### A look at crystals that contain selenium through their minimum direct gaps

None of the numbers in this table were measured. They are the minimum direct gaps of 7 crystals that contain selenium, computed with mBJ in VASP. Before these calculations, each structure was relaxed with another method, r2SCAN. The mean atomic mass was not computed in the calculations but derived from the formula.

| crystal | minimum direct gap (eV) | mean atomic mass (u) |
|---|---|---|
| CdHg3Se4 (P-43m) | 0.47 | 129 |
| Ag2GePbSe4 (Ama2) | 1.59 | 101 |
| Ge6Sn2TeSe7 (Pm) | 0.56 | 85 |
| Sc2AlGaSe6 (Cm) | 1.06 | 66 |
| AlGaCu2Se2S2 (C2) | 1.66 | 56 |
| K2Se (antifluorite) | 4.43 | 52 |
| SnSe2O6 (Pa-3) | 4.50 | 41 |

As a rule of thumb, the minimum direct gap runs against the mean atomic mass here. A crystal whose mean atomic mass is higher mostly has a minimum direct gap that is smaller. One exception is Ag2GePbSe4. Its mean atomic mass of 101 u is higher than the 85 u of Ge6Sn2TeSe7, but its minimum direct gap, at 1.59 eV, is larger than that of Ge6Sn2TeSe7, at 0.56 eV.